The table lists the band gap and effective electron mass of 11 crystals that contain aluminium, calculated with PBE+D2 in Quantum ESPRESSO. The crystal structures were relaxed beforehand with PBEsol. The mean atomic mass is taken from the formula, not from any calculation.

| crystal | band gap (eV) | mean atomic mass (u) | electron mass (mₑ) |
|---|---|---|---|
| NaLiAl2O4 (C2/m) | 5.658 | 18 | 0.44 |
| Al8C4S3O (R3m) | 0.403 | 24 | 0.34 |
| Al3GaO6 (R3) | 4.868 | 25 | 0.38 |
| Al2GaInO6 (P-3m1) | 2.737 | 33 | 0.29 |
| YAlN2 (P3m1) | 1.825 | 36 | 0.25 |
| Al2GaInS6 (P-3m1) | 0.976 | 43 | 0.46 |
| AlInS3 (R32) | 1.558 | 48 | 0.14 |
| AlGaIn2S6 (R3) | 0.991 | 52 | 0.11 |
| AlGa2As2P (I-4m2) | 1.335 | 58 | 0.09 |
| Al2SbAs (P3m1) | 0.323 | 63 | 0.10 |
| AlGa2Sb2P (I-4m2) | 0.498 | 73 | 0.18 |

Where the mean atomic mass is higher, the effective electron mass is mostly smaller. Al2GaInS6 is an exception: its mean atomic mass is higher than that of Al8C4S3O (43 u against 24 u), yet its effective electron mass is larger (0.46 mₑ against 0.34 mₑ).

The effective electron mass averages 0.36 mₑ among the 4 crystals that contain oxygen and 0.19 mₑ among the others. The effective electron mass ranges from 0.09 mₑ for AlGa2As2P to 0.46 mₑ for Al2GaInS6.